Calculations with rSCAN in VASP provide the minimum direct gaps of 13 crystals that contain potassium, which are given in the table below. All structures were first relaxed with r2SCAN, and the calculations were then performed on them. Of the quantities listed, only the mean atomic mass is obtained from the formula rather than from the calculations.

\begin{tabular}{lrrr}
\hline
crystal & structure & mean atomic mass (u) & minimum direct gap (eV) \\
\hline
KBe2BO3F2 & R-3c & 17 & 6.939 \\
KBe2BO3F2 & R32 & 17 & 6.957 \\
K2CO3 & P2\_1/c & 23 & 4.532 \\
K2CO3 & C2/c & 23 & 4.566 \\
KLaMgH6 & P3m1 & 23 & 3.307 \\
K6ZnCdH10 & I-42m & 23 & 4.052 \\
KLiNb2O6 & C2 & 33 & 3.999 \\
KCl & rock salt & 37 & 5.770 \\
K5CuS3 & P-62m & 39 & 0.878 \\
K2SeBr6 & Fm-3m & 71 & 2.228 \\
KInBr2 & P-3m1 & 78 & 3.058 \\
KSb2 & C2/m & 94 & 0.898 \\
KHgSe & C2/m & 106 & 1.018 \\
\hline
\end{tabular}

KBe2BO3F2 (R32) shows the largest minimum direct gap in the table (6.957 eV), while the smallest belongs to K5CuS3 (0.878 eV). A tendency can be seen in the table: a larger minimum direct gap mostly comes with a lower mean atomic mass.

KCl and KLaMgH6 form an exception: with minimum direct gap values of 5.770 eV and 3.307 eV, the mean atomic mass of KCl (37 u) is higher than that of KLaMgH6 (23 u). For the 5 crystals that contain oxygen, the minimum direct gap averages 5.399 eV, against 2.651 eV for the other crystals.